# Computed formation energy, mean nearest-neighbour distance and band gap of crystals of space group P3

Calculated values of the formation energy, mean nearest-neighbour distance and band gap are reported for 10 crystals of space group P3. All calculations were performed with VASP 6.6.1 at the r2SCAN level.

```
crystal     formation energy (eV/atom)  mean nearest-neighbour distance (Å)  band gap (eV)
Ta4NbVN6                         -1.33                                2.071           0.00
Ta3Nb3CN2                        -0.95                                2.164           0.00
Zr2HfW3N6                        -1.18                                2.098           0.00
Ta2WN3                           -0.96                                2.064           0.00
Ti2GeSnO8                        -2.39                                1.785           4.28
Ta2VN3                           -1.30                                2.028           0.00
TiSi2GeO8                        -2.74                                1.640           4.82
Si2GeSnTe8                        0.21                                2.550           0.00
HfTiSi2O8                        -3.21                                1.659           4.70
KNaTeO3                          -1.63                                2.092           3.86
```

With 0.21 eV/atom, the formation energy of Si2GeSnTe8 is the highest in the set. The lowest formation energy, -3.21 eV/atom, is calculated for HfTiSi2O8. Crystals with a larger band gap tend to show a lower formation energy. One counterexample is found in TiSi2GeO8, whose band gap is larger than that of HfTiSi2O8 (4.82 eV against 4.70 eV) while its formation energy is higher (-2.74 eV/atom against -3.21 eV/atom). When the crystals are divided according to whether they contain titanium, mean formation energies of -2.78 eV/atom (for the 3 that do) and -1.02 eV/atom (for the others) are obtained.